Films that contain arsenic: band gap, surface energy and density of states near the Fermi level

All 7 films that contain arsenic in the table were run through the unnamed plane-wave code with PBEsol to obtain their band gap, surface energy and density of states near the Fermi level.

```json
[
  {"crystal": "LaAs(001)", "crystal structure": "rock salt", "film": "15.3 Å", "band gap (eV)": 0.00, "surface energy (J/m²)": 0.653, "DOS within 0.2 eV of the Fermi level (states/eV per atom)": 0.072},
  {"crystal": "SrPdAs(11-20)", "crystal structure": "P6_3/mmc", "film": "4.2 Å", "band gap (eV)": 0.00, "surface energy (J/m²)": 1.043, "DOS within 0.2 eV of the Fermi level (states/eV per atom)": 1.144},
  {"crystal": "La2Al2GaAs(010)", "crystal structure": "Imm2", "film": "4.3 Å", "band gap (eV)": 0.00, "surface energy (J/m²)": 1.053, "DOS within 0.2 eV of the Fermi level (states/eV per atom)": 0.786},
  {"crystal": "BaCr2As2(101)", "crystal structure": "I4/mmm", "film": "11.4 Å", "band gap (eV)": 0.00, "surface energy (J/m²)": 1.108, "DOS within 0.2 eV of the Fermi level (states/eV per atom)": 0.840},
  {"crystal": "BaFe2As2(100)", "crystal structure": "I4/mmm", "film": "7.8 Å", "band gap (eV)": 0.00, "surface energy (J/m²)": 1.169, "DOS within 0.2 eV of the Fermi level (states/eV per atom)": 0.776},
  {"crystal": "Hf4BiAsP2(11-20)", "crystal structure": "P-6m2", "film": "3.7 Å", "band gap (eV)": 0.00, "surface energy (J/m²)": 1.318, "DOS within 0.2 eV of the Fermi level (states/eV per atom)": 0.538},
  {"crystal": "VCrAs2(010)", "crystal structure": "Pmc2_1", "film": "6.2 Å", "band gap (eV)": 0.00, "surface energy (J/m²)": 2.498, "DOS within 0.2 eV of the Fermi level (states/eV per atom)": 0.918}
]
```

Knowing the density of states near the Fermi level of a crystal here says little about its surface energy. Range of surface energy: from 0.653 J/m² for LaAs(001) up to 2.498 J/m² for VCrAs2(010).